### Calculated work function, density of states near the Fermi level and maximum atomic spin moment of films that contain iron

In this section I turn to 16 films that contain iron. Their work function, density of states near the Fermi level and maximum atomic spin moment, as listed below, come from calculations with AM05 that I carried out in SIESTA 5.4.2. I did not relax the structures with the method used for the properties but beforehand, with PBE.

| crystal | crystal structure | film | work function (eV) | DOS within 0.2 eV of the Fermi level (states/eV per atom) | max. spin moment of an atom (μB) |
|---|---|---|---|---|---|
| FeCoPd(100) | I4mm | 5.6 Å | 4.29 | 0.86 | 3.11 |
| Fe3Co2Sb10(001) | – | 8 Å, Co at the surface | 4.22 | 1.03 | 1.48 |
| FePd(110) | P4/mmm | 9.6 Å | 4.35 | 0.90 | 3.19 |
| TiFeB2(100) | Pmn2_1 | 9.1 Å | 3.97 | 0.61 | 1.11 |
| Fe2NiRu(110) | P4/mmm | 4.2 Å | 4.54 | 1.67 | 3.00 |
| Fe2CoNi2(001) | – | 13 Å, Co at the surface | 3.93 | 1.03 | 2.72 |
| Fe2Ni2Pt(001) | – | 13 Å, Pt at the surface | 4.80 | 0.96 | 2.88 |
| FeNi2(110) | I4/mmm | 3.6 Å | 4.45 | 1.23 | 3.00 |
| Fe2Ni3(001) | – | 13 Å, Ni at the surface | 4.12 | 1.00 | 2.74 |
| FeSb2(001) | – | 8 Å, Fe at the surface | 4.15 | 1.03 | 2.48 |
| Fe2Ni2Pd(001) | – | 13 Å, Pd at the surface | 4.34 | 0.95 | 2.91 |
| Cr2Fe3Sb10(001) | – | 8 Å, Cr at the surface | 3.90 | 1.02 | 3.90 |
| CrFeTe2(010) | Imm2 | 5.7 Å | 4.47 | 0.71 | 4.21 |
| Fe4Co(001) | I4/mmm | 14.3 Å | 3.46 | 1.01 | 3.08 |
| Fe3Ni2Sb10(001) | – | 8 Å, Ni at the surface | 4.29 | 0.92 | 1.65 |
| Fe5Ni4Pt(110) | Pmmm | 8.4 Å | 4.79 | 0.92 | 2.97 |

The work function gives little indication of the maximum atomic spin moment here. The two do not appear to be related in any clear way. Similar work functions do not imply similar maximum atomic spin moments, as Fe2Ni2Pd(001) and Fe3Ni2Sb10(001) show: 4.34 eV and 4.29 eV in work function, but 2.91 μB and 1.65 μB in maximum atomic spin moment. The largest work function in the table belongs to Fe2Ni2Pt(001) and the smallest to Fe4Co(001). The mean work function is 3.98 eV for the 4 crystals that contain cobalt and 4.35 eV for all the others.